For 9 oxygen vacancies in crystals that contain oxygen, MACE calculations at the MACE-MPA-0 level give the maximum shift of a host atom, defect formation energy and outward shift of the neighbours shown below.

| crystal | crystal structure | defect | max. shift of a host atom (Å) | defect formation energy (eV) | mean outward shift of neighbours (Å) |
|---|---|---|---|---|---|
| Ba2NbSnO6 | P4/mmm | O vacancy (next to 2 Sn), cell of 29 atoms | 0.24 | 3.552 | −0.2 |
| MgZnO2 | P4/mmm | O vacancy (next to 2 Mg and 4 Zn), cell of 31 atoms | 0.20 | 5.266 | −0.1 |
| Mg2Zn3O5 | R3m | O vacancy (site 2 of 5), cell of 29 atoms | 0.29 | 5.868 | −0.1 |
| NbPbO3 | cubic perovskite | O vacancy, cell of 39 atoms | 0.36 | 3.781 | 0.0 |
| TiO2 | Fd-3m | O vacancy, cell of 23 atoms | 0.13 | 5.813 | 0.0 |
| Zn2Al3InO8 | Cm | O vacancy (site 2 of 8), cell of 27 atoms | 0.44 | 5.391 | 0.1 |
| LaYO3 | Cm | O vacancy (site 1 of 3), +4.5% biaxial strain in the (10-10) plane, cell of 29 atoms | 0.65 | 5.790 | 0.2 |
| Ba2HfTiO6 | Amm2 | O vacancy (next to 1 Ti), cell of 29 atoms | 0.38 | 5.190 | 0.4 |
| InBO3 | R-3c | O vacancy, cell of 39 atoms | 0.41 | 5.906 | 0.4 |

Of all entries, the O vacancy in LaYO3 has the largest maximum shift of a host atom (0.65 Å) and the O vacancy in TiO2 the smallest (0.13 Å). By and large, the crystals with the larger maximum shift of a host atom are also those with the larger outward shift of the neighbours. Compare the O vacancy in Ba2NbSnO6 with the O vacancy in TiO2. With 0.24 Å, the O vacancy in Ba2NbSnO6 has the larger maximum shift of a host atom (against 0.13 Å), yet its outward shift of the neighbours of −0.2 Å is smaller than the 0.0 Å of the O vacancy in TiO2. Neutral defects only. The energies assume atoms are exchanged with the pure elements.